# Crystals of two elements compared by band gaps

For 7 crystals of two elements, the table gives the band gaps as calculated with LDA in Quantum ESPRESSO. A relaxation with HSE06+D3 provides the crystal structures used here. Unlike the other columns, the mean atomic mass comes directly from the formula rather than from the calculations.

```
crystal	structure	mean atomic mass (u)	band gap (eV)
CO2	P4_2/mnm	14.67	6.34
InSe	R3m	96.90	0.22
CO2	Cmce	14.67	6.35
ZrS3	P2_1/m	46.85	0.94
ZrS2	CdI2 type	51.78	0.87
Se2C	Pnma	56.65	2.32
SnO	Cmce	67.35	1.32
```

With 6.35 eV, CO2 (Cmce) tops the table in band gap, and InSe comes last with 0.22 eV. A larger band gap largely goes together with a lower mean atomic mass, though not for every pair of crystals.

Compared with ZrS3, Se2C has a larger band gap (2.32 eV against 0.94 eV) but a higher mean atomic mass (56.65 u against 46.85 u), contrary to the trend. For the 3 crystals that contain carbon, we find a mean band gap of 5.00 eV. The remaining crystals average 0.84 eV. Compared with measurement, band gaps from LDA are usually too small.